## Calculation record: band gaps of crystals that contain oxygen

Calculations with LAK in VASP gave the band gaps of 10 crystals that contain oxygen, which the table reports. All calculations start from structures relaxed earlier with PBEsol. The mean atomic mass is taken from the formula, not calculated.

```
crystal             band gap (eV)  mean atomic mass (u)
FePO3 (R3m)                   1.5                 26.96
ZrTiO4 (P-4m2)                3.0                 33.85
Sr2FeCoO6 (P4/mmm)            0.0                 38.60
MoO2 (fluorite)               1.7                 42.65
Sr2ZrRuO6 (P4/mmm)            0.0                 46.35
WGeO5 (I4mm)                  2.4                 48.07
Ta2O5 (Pmm2)                  2.7                 63.13
HfWO4 (Cmmm)                  0.0                 71.05
NaLa3Au2O6 (C2/m)             3.1                 77.47
GaPb2BiO6 (P4/mmm)            0.0                 78.91
```

The mean atomic mass and the band gap appear unrelated in these data. The mean atomic mass of NaLa3Au2O6, 77.47 u, is close to that of GaPb2BiO6, 78.91 u. Their band gaps differ clearly: 3.1 eV against 0.0 eV.